### Comparing crystals that contain nitrogen by shear modulus and transverse speed of sound

The table below lists the shear modulus and transverse speed of sound of 10 crystals that contain nitrogen. All values were calculated with PET-OMat-S in UPET 0.3.1.

```
crystal       structure  shear modulus (GPa)  transverse speed of sound (km/s)
Al3Ga2In3PN7         Cm                64.64                             3.527
CdSnN2            P-4m2                51.03                             2.760
Zr2TiMoN2          Amm2                94.89                             3.707
Al2GaAsN2          Imm2                72.91                             4.046
HfTi2N3           P-3m1               147.22                             4.175
Sc4GaInN6          Pmmn               114.96                             4.623
KSbN2O8             R-3                32.19                             3.008
Si3Ge3N8             C2               127.12                             5.260
YInN2              P3m1                37.72                             2.594
TiV2Cr2N5          C2/m               111.49                             4.304
```

In this table, a higher transverse speed of sound mostly goes along with a higher shear modulus. One exception is Sc4GaInN6 compared with HfTi2N3: its transverse speed of sound is higher, 4.623 km/s against 4.175 km/s, but its shear modulus of 114.96 GPa is lower than the 147.22 GPa of HfTi2N3. At 147.22 GPa, the shear modulus of HfTi2N3 is the highest in this set, while KSbN2O8 has the lowest shear modulus, 32.19 GPa. Taken together, the 3 crystals in the table that contain titanium have a mean shear modulus of 117.87 GPa. For the other crystals, the mean is 71.51 GPa.